What follows is a table of 12 crystals of two elements, each given with its maximum zone-centre phonon frequency without LO shift and effective electron mass. None of these figures was measured: they come from calculations with PBEsol, carried out in VASP 6.6.1.

```
crystal	structure	max. phonon at Γ, no LO shift (cm⁻¹)	electron mass (mₑ)
SiO2	I4_1/amd	923.0	0.423
GeO2	I4_1/amd	797.1	0.266
Si3Ge	R3m	490.8	0.271
SnC	P3m1	647.5	0.085
TlF	rock salt	61.4	0.260
GeO2	Pbcn	784.4	0.217
Si3C5	P-43m	889.0	0.580
NaN3	C2/m	2249.6	1.083
SiO2	Pna2_1	1184.0	0.550
WSe3	P4/ncc	344.0	0.320
GaAs	zinc blende	262.7	0.025
BeF2	P3_121	859.2	0.656
```

Read row by row, the table suggests that the effective electron mass mostly follows the maximum zone-centre phonon frequency without LO shift upward. The tendency does not hold everywhere. For GeO2 (Pbcn), the maximum zone-centre phonon frequency without LO shift is 784.4 cm⁻¹, above the 344.0 cm⁻¹ of WSe3, but the effective electron mass of GeO2 (Pbcn), 0.217 mₑ, is smaller than that of WSe3, 0.320 mₑ. The effective electron mass ranges from 0.025 mₑ for GaAs to 1.083 mₑ for NaN3.